### Listing of density and mean nearest-neighbour distance for crystals that contain arsenic

Runs with LDA in SIESTA give the density and mean nearest-neighbour distance of 13 crystals that contain arsenic shown below.

| crystal | structure | density (g/cm³) | mean nearest-neighbour distance (Å) |
|---|---|---|---|
| K4Mg4Sb3As | I4mm | 3.336 | 3.0171 |
| CdSn2As2 | R-3m | 7.013 | 2.7771 |
| In4AsP3 | P-43m | 5.074 | 2.5478 |
| Ga2SbAs | P3m1 | 5.513 | 2.5068 |
| GaInAs2 | P-4m2 | 5.519 | 2.5065 |
| Ga3SbAs2 | I-4m2 | 5.470 | 2.4907 |
| Ga5InAs6 | P3m1 | 5.405 | 2.4543 |
| Al3Ga4As7 | C2 | 4.652 | 2.4457 |
| Al5SbAs2P2 | R3m | 3.409 | 2.4205 |
| Zn4As2S | P3m1 | 4.758 | 2.3150 |
| Li2AuAsS4 | P-42m | 4.336 | 2.2930 |
| Ga7As5N2 | R3m | 5.526 | 2.2278 |
| AlBAs2 | P-3m1 | 4.426 | 2.1726 |

Sorted by density, the crystals show no clear pattern in mean nearest-neighbour distance. The 3 crystals that contain aluminium have a mean density of 4.162 g/cm³, the rest 5.195 g/cm³.